Calculations with LDA in VASP 6.6.1 gave the band gap and mean nearest-neighbour distance of the 7 films that contain lead in this table.

```
crystal          crystal structure                     film  band gap (eV)  mean nearest-neighbour distance (Å)
CdPbTeSe(11-20)                R3m                    4.2 Å           1.26                                2.679
SnPbSe2(110)                     –   9 Å, Sn at the surface           0.75                                2.807
SnPbTe2(11-20)                R-3m                    6.7 Å           0.00                                3.065
AgAuSnPb(10-10)                  –   7 Å, Pb at the surface           0.00                                2.755
SnPbSb2(11-20)                 R3m                    4.1 Å           0.00                                2.986
Ca2Au2Pb(100)               P4/mbm                   11.7 Å           0.00                                2.889
Ge2Pb5Se7(110)                   –  15 Å, Ge at the surface           0.00                                2.855
```

As a tendency, the mean nearest-neighbour distance is smaller where the band gap is larger. An exception: SnPbSe2(110) has a larger band gap than AgAuSnPb(10-10) (0.75 eV against 0.00 eV), and still its mean nearest-neighbour distance of 2.807 Å is larger than that of AgAuSnPb(10-10), 2.755 Å. Of these, SnPbTe2(11-20) has the largest mean nearest-neighbour distance (3.065 Å) and CdPbTeSe(11-20) the smallest mean nearest-neighbour distance (2.679 Å).